### Table: density, minimum direct gap and volume per atom of crystals that contain tin

This table covers 13 crystals that contain tin. It shows density, minimum direct gap and volume per atom. These were computed with r2SCAN+SOC, using the unnamed plane-wave code. Unlike the other columns, the mean atomic mass is not computed. The formula gives it.

```
crystal	density (g/cm³)	minimum direct gap (eV)	mean atomic mass (u)	volume per atom (Å³)
Cs2SnCl6 (Fm-3m)	3.445	3.18	66	31.988
Si5SnN8 (Pm)	3.896	3.71	27	11.300
Si5SnC6 (P3m1)	4.080	2.95	28	11.232
GaAgSnS4 (I-4)	4.151	1.94	61	24.262
Cu2ZnSnS4 (I-4)	4.602	0.47	55	19.818
Cu2ZnSnS4 (I-42m)	4.605	0.32	55	19.806
Cu2ZnSnS4 (P-42m)	4.606	0.26	55	19.804
GaAuSnS4 (I-4)	5.160	1.15	73	23.611
Sr2TiSnO6 (Fm-3m)	5.749	3.57	44	12.646
CdHgSnSe3 (P3m1)	5.815	0.79	111	31.821
ZnSnN2 (Pna2_1)	6.540	0.53	53	13.463
SnO2 (P4_2/nmc)	7.320	1.84	50	11.397
TiSnPb2O6 (Fm-3m)	8.751	2.81	68	12.846
```

The volume per atom ranges from 11.232 Å³ for Si5SnC6 to 31.988 Å³ for Cs2SnCl6. As a rule, a larger volume per atom comes with a higher mean atomic mass. The rule is not strict. Cu2ZnSnS4 (I-4) and TiSnPb2O6 are one exception. The volume per atom of Cu2ZnSnS4 (I-4) is larger (19.818 Å³ against 12.846 Å³). But its mean atomic mass is lower (55 u against 68 u). Group the crystals. 3 of them contain oxygen, with a mean volume per atom of 12.296 Å³. The others give a mean of 20.710 Å³. Compare Cs2SnCl6 and CdHgSnSe3. The volume per atom is almost equal (31.988 Å³, 31.821 Å³). The mean atomic mass is not (66 u, 111 u).